**Calculated mean nearest-neighbour distance, density, minimum direct gap and formation energy of crystals of space group Amm2**

PBE calculations in Quantum ESPRESSO gave the mean nearest-neighbour distance, density, minimum direct gap and formation energy listed here for 14 crystals of space group Amm2.

| crystal | mean nearest-neighbour distance (Å) | density (g/cm³) | minimum direct gap (eV) | formation energy (eV/atom) |
|---|---|---|---|---|
| CsPbCl3 | 3.035 | 4.040 | 2.4 | -1.582 |
| Al3InSb2As2 | 2.587 | 4.346 | 0.2 | -0.251 |
| Zr2HfTiSe8 | 2.576 | 4.859 | 0.6 | -1.168 |
| KLaHf2O6 | 2.197 | 7.361 | 3.9 | -3.281 |
| MgCd2PbO4 | 2.141 | 6.213 | 1.6 | -1.308 |
| CsNbO3 | 2.091 | 4.710 | 4.2 | -2.419 |
| KNbO3 | 2.076 | 4.456 | 3.1 | -2.537 |
| Ca2ZrSnO6 | 2.072 | 4.298 | 3.1 | -2.638 |
| MgCd2GeO4 | 2.037 | 5.574 | 0.6 | -1.296 |
| NbPb2SbO6 | 2.004 | 6.252 | 1.7 | -1.652 |
| Li2NbBiO6 | 1.941 | 4.443 | 0.4 | -1.690 |
| MgTa2SnO8 | 1.933 | 6.194 | 2.4 | -2.298 |
| MgNb2SnO8 | 1.927 | 4.457 | 2.1 | -2.212 |
| MgV2SnO8 | 1.859 | 4.132 | 0.9 | -1.956 |

The largest minimum direct gap belongs to CsNbO3 (4.2 eV), the smallest to Al3InSb2As2 (0.2 eV). Where the formation energy is higher, the minimum direct gap tends to be smaller.

Compare CsPbCl3 and MgV2SnO8: the formation energy is -1.582 eV/atom against -1.956 eV/atom, so higher for CsPbCl3, but the minimum direct gap of CsPbCl3, 2.4 eV, is larger than the 0.9 eV of MgV2SnO8. For MgV2SnO8 0.9 eV, MgNb2SnO8 2.1 eV, MgTa2SnO8 2.4 eV, where only one element changes down its group, the minimum direct gap climbs at each step.